This entry covers 9 crystals of space group P3m1 that contain sulfur. Their longitudinal speed of sound, maximum zone-centre phonon frequency without LO shift and elastic constant C44 come from MACE-MPA-0+D3(BJ) calculations run in MACE.

| crystal | longitudinal speed of sound (km/s) | max. phonon at Γ, no LO shift (cm⁻¹) | C44 (GPa) |
|---|---|---|---|
| Hg3SeS2 | 2.957 | 263.5 | 9 |
| Cd3Hg3Se5S | 3.010 | 252.1 | 9 |
| Zn3Hg3Te5S | 3.060 | 258.2 | 12 |
| MgHgS2 | 3.839 | 322.1 | 10 |
| Zn2Cd4SeS5 | 4.039 | 320.3 | 10 |
| Mg2Cd4SeS5 | 4.223 | 365.9 | 11 |
| BeCdSeS | 4.656 | 540.0 | 19 |
| Mg2Zn3HgS6 | 4.824 | 381.3 | 18 |
| MgZnCdS3 | 4.889 | 366.0 | 15 |

- Looking at the maximum zone-centre phonon frequency without LO shift, Cd3Hg3Se5S is at the low end of the table with 252.1 cm⁻¹ and BeCdSeS at the high end with 540.0 cm⁻¹.
- A higher maximum zone-centre phonon frequency without LO shift tends to come with a higher longitudinal speed of sound in this table.
- It does not hold for BeCdSeS and MgZnCdS3. Here the crystal with the higher maximum zone-centre phonon frequency without LO shift, BeCdSeS (540.0 cm⁻¹ against 366.0 cm⁻¹), is also the one whose longitudinal speed of sound is lower (4.656 km/s against 4.889 km/s).
- Splitting the table helps here: 5 crystals contain mercury, with a mean maximum zone-centre phonon frequency without LO shift of 295.4 cm⁻¹, against 398.1 cm⁻¹ for the others.